Formation energy, volume per atom and Fermi velocity, calculated with rev-vdW-DF2 in VASP, for 12 crystals of three elements. Values are below. Mean atomic mass was taken from the chemical formula. No calculation involved.

| crystal | structure | formation energy (eV/atom) | volume per atom (Å³) | mean Fermi velocity (×10⁵ m/s) | mean atomic mass (u) |
|---|---|---|---|---|---|
| CdTe2C | R3m | 0.773 | 24.087 | 4.68 | 94.9 |
| SiPbSb2 | R3m | 0.272 | 35.120 | 5.11 | 119.7 |
| MgRuAs2 | R3m | 0.112 | 23.443 | 3.33 | 68.8 |
| SiBiI | P3m1 | 0.108 | 30.261 | 5.47 | 121.3 |
| VGe2As | R3m | 0.099 | 18.694 | 2.78 | 67.8 |
| SiSbI | P3m1 | 0.048 | 28.930 | 5.62 | 92.2 |
| Cu2AgAu | I4/mmm | -0.002 | 14.585 | 11.10 | 108.0 |
| InNiAu2 | Pmmm | -0.075 | 16.581 | 4.95 | 141.9 |
| InAgAu2 | Pmm2 | -0.116 | 18.623 | 11.87 | 154.2 |
| TiSiTe2 | Pmm2 | -0.195 | 24.959 | 2.35 | 82.8 |
| CrSbCl | P3m1 | -0.294 | 23.142 | 2.54 | 69.7 |
| TiSiS2 | Pmm2 | -0.757 | 17.523 | 3.99 | 35.0 |

Sorting by Fermi velocity roughly sorts by mean atomic mass too. A higher Fermi velocity mostly goes with a higher mean atomic mass. Compare TiSiS2 and TiSiTe2. TiSiS2 has the higher Fermi velocity, 3.99 ×10⁵ m/s against 2.35 ×10⁵ m/s. But its mean atomic mass is lower, 35.0 u against 82.8 u. Largest value of Fermi velocity is for InAgAu2 (11.87 ×10⁵ m/s). Smallest is for TiSiTe2 (2.35 ×10⁵ m/s).